## Calculated work function and density of states near the Fermi level for films that contain niobium

Calculated work function and density of states near the Fermi level of 12 films that contain niobium. Method LDA, program SIESTA. Structures were relaxed beforehand with r2SCAN.

<table>
<tr><th>crystal</th><th>crystal structure</th><th>film</th><th>work function (eV)</th><th>DOS within 0.2 eV of the Fermi level (states/eV per atom)</th></tr>
<tr><td>Nb8Au(110)</td><td>I4/mmm</td><td>6.8 Å</td><td>4.270</td><td>1.32</td></tr>
<tr><td>Nb2PtRu(110)</td><td>P4/mmm</td><td>8.1 Å</td><td>4.399</td><td>0.97</td></tr>
<tr><td>NbAlNi2(110)</td><td>Heusler</td><td>8.4 Å</td><td>4.199</td><td>0.81</td></tr>
<tr><td>NbIrSi(001)</td><td>Pnma</td><td>7.3 Å</td><td>4.498</td><td>0.79</td></tr>
<tr><td>TiNbN2(001)</td><td>I4_1/amd</td><td>4.3 Å</td><td>3.137</td><td>0.66</td></tr>
<tr><td>TiNbB2(010)</td><td>Amm2</td><td>9.8 Å</td><td>3.699</td><td>0.64</td></tr>
<tr><td>TiNbAl2Ru(110)</td><td>I4mm</td><td>6.5 Å</td><td>4.154</td><td>0.62</td></tr>
<tr><td>TaNbCN(11-20)</td><td>P3m1</td><td>6.0 Å</td><td>3.889</td><td>0.55</td></tr>
<tr><td>YNbN2(11-20)</td><td>P6_3/mmc</td><td>6.3 Å</td><td>2.573</td><td>0.54</td></tr>
<tr><td>TiNbSi4(001)</td><td>C2/m</td><td>14.3 Å</td><td>4.469</td><td>0.47</td></tr>
<tr><td>NbWO4(100)</td><td>Cmmm</td><td>10.5 Å</td><td>4.832</td><td>0.46</td></tr>
<tr><td>Zr3HfNbN5(010)</td><td>Imm2</td><td>6.8 Å</td><td>2.565</td><td>0.36</td></tr>
</table>

Density of states near the Fermi level is highest for Nb8Au(110) (1.32 states/eV per atom) and lowest for Zr3HfNbN5(010) (0.36 states/eV per atom). Density of states near the Fermi level and work function show no clear relation in this table.